## Computed elastic constant C12 and shear modulus: crystals of three elements

For 10 crystals of three elements, elastic constant C12 and shear modulus were calculated with PBEsol in Quantum ESPRESSO and are tabulated below.

| crystal | C12 (GPa) | shear modulus (GPa) |
|---|---|---|
| Ca2AuP (Heusler) | 25.7 | 35 |
| Hg4SeS3 (P-43m) | 51.6 | 15 |
| RbInH4 (I-4m2) | 13.1 | 2 |
| HfTi3C4 (P4/mmm) | 158.1 | 187 |
| Li6NCl3 (P-3m1) | 23.3 | 28 |
| TlPbI3 (cubic perovskite) | 3.8 | 6 |
| Ca3AsBr3 (Pm-3m) | 11.7 | 25 |
| LiCoO2 (R-3m) | 112.4 | 92 |
| ZrRhAs (half-Heusler) | 130.1 | 63 |
| VBS4 (I-4) | 6.3 | 12 |

- Values of shear modulus run from 2 GPa (RbInH4) up to 187 GPa (HfTi3C4).
- A higher shear modulus mostly goes with a higher elastic constant C12.
- This does not hold for Li6NCl3 and Hg4SeS3. Although Li6NCl3 has the higher shear modulus (28 GPa against 15 GPa), its elastic constant C12 of 23.3 GPa is lower than the 51.6 GPa of Hg4SeS3.
- Compared with RbInH4, VBS4 too has a higher shear modulus (12 GPa to 2 GPa) and yet a lower elastic constant C12 (6.3 GPa to 13.1 GPa).